We calculated the density and mean nearest-neighbour distance for 11 crystals of space group Pmn2_1 using PET-OMAD-S in UPET, and the results are gathered in the table. Unlike the other columns, the mean atomic mass comes from the formula alone and needs no calculation.

```
crystal	density (g/cm³)	mean atomic mass (u)	mean nearest-neighbour distance (Å)
HfPtSi2	11.730	107.4	2.573
HfMoN	12.094	96.1	2.121
NiPdGe2	8.843	77.6	2.408
GaInP2	4.524	61.6	2.398
Ga2AsN	5.860	57.1	2.083
TiAl2Cu	4.716	41.3	2.599
Mg2SeS	2.732	39.9	2.478
Li3BiO4	5.112	36.7	1.964
Li3SbO4	3.757	25.8	1.919
Li3AsO4	3.140	20.0	1.811
AlHO2	3.552	15.0	1.360
```

The density mostly follows the mean atomic mass. Crystals whose mean atomic mass is higher generally show a higher density. Compare GaInP2 with Li3BiO4. The mean atomic mass is 61.6 u for GaInP2 and 36.7 u for Li3BiO4, so GaInP2 has the higher mean atomic mass. Even so, its density is lower: 4.524 g/cm³ against 5.112 g/cm³. Why is GaInP2 less dense than Li3BiO4 despite its heavier atoms? Its atoms occupy more space, 22.6 Å³ compared with 11.9 Å³, and density is just mean atomic mass over volume per atom. The density climbs steadily through Li3AsO4 3.140 g/cm³, Li3SbO4 3.757 g/cm³, Li3BiO4 5.112 g/cm³, where only one element changes, each time to the next one down the same group. Of all entries, HfMoN has the highest density (12.094 g/cm³) and Mg2SeS has the lowest density (2.732 g/cm³). Among these crystals, 4 contain oxygen. Their mean density is 3.890 g/cm³, while the rest have a mean density of 7.214 g/cm³.